The data set contains 18 point defects in crystals that contain hafnium. For each, the density of states near the Fermi level, change in volume per atom and distance to the site's neighbours were calculated with PBE, using VASP 6.6.1.

| crystal | crystal structure | defect | DOS within 0.4 eV of the Fermi level (states/eV per atom) | change in volume (%) | mean distance to neighbours (Å) |
|---|---|---|---|---|---|
| HfRh3 | Cu3Au type | Sc-doped, cell of 32 atoms | 0.94 | -0.069 | 2.791 |
| Hf2Al3Cu | R-3m | Cd-doped, cell of 24 atoms | 0.72 | 1.353 | 2.673 |
| ZrHfMo4 | F-43m | 6.25% Cr | 0.63 | -1.118 | 2.626 |
| HfTi2MoN4 | P3m1 | Zr-doped, cell of 32 atoms | 0.53 | 0.229 | 2.268 |
| HfTi2N3 | Immm | 6.67% P | 0.45 | 3.994 | 2.373 |
| Ca3Hf3Al2C2 | P-4m2 | 8.33% W | 0.44 | -1.305 | 2.154 |
| HfTi3N4 | R-3m | Sn-doped, cell of 32 atoms | 0.43 | 2.331 | 2.190 |
| HfTiH4 | R-3m | Fe-doped, cell of 24 atoms | 0.41 | -2.963 | 1.836 |
| Zr2HfTi3N6 | P3m1 | 4.17% O | 0.38 | 0.081 | 2.292 |
| HfNbN2 | P-6m2 | 25% Ta | 0.36 | -0.002 | 2.208 |
| HfTa2Nb4N7 | C2/m | Bi-doped, cell of 42 atoms | 0.35 | 2.816 | 2.374 |
| Hf5Al2C3 | R-3m | 20% Ta | 0.31 | -2.660 | 2.280 |
| Zr2HfN3 | P-3m1 | 12.5% Na | 0.30 | 0.086 | 2.353 |
| HfAl3 | I4/mmm | 12.5% Zr | 0.28 | 0.217 | 2.910 |
| HfTiBN | R3m | 14.3% Se | 0.26 | 4.010 | 2.524 |
| ZrHf2BC2 | P3m1 | Nb-doped, cell of 24 atoms | 0.25 | -1.501 | 2.324 |
| ZrHf7C8 | P4/mmm | 12.5% S | 0.19 | 4.779 | 2.418 |
| Hf3Al4C6 | R-3m | 6.25% Sn | 0.13 | 1.101 | 2.185 |

No systematic connection between the change in volume per atom and the density of states near the Fermi level is apparent in these data. The 5 crystals that contain carbon have a mean density of states near the Fermi level of 0.26 states/eV per atom, compared with 0.46 states/eV per atom for the others. Within the table, the density of states near the Fermi level is highest for Sc-doped HfRh3, at 0.94 states/eV per atom, and lowest for Hf3Al4C6 with 6.25% Sn, at 0.13 states/eV per atom.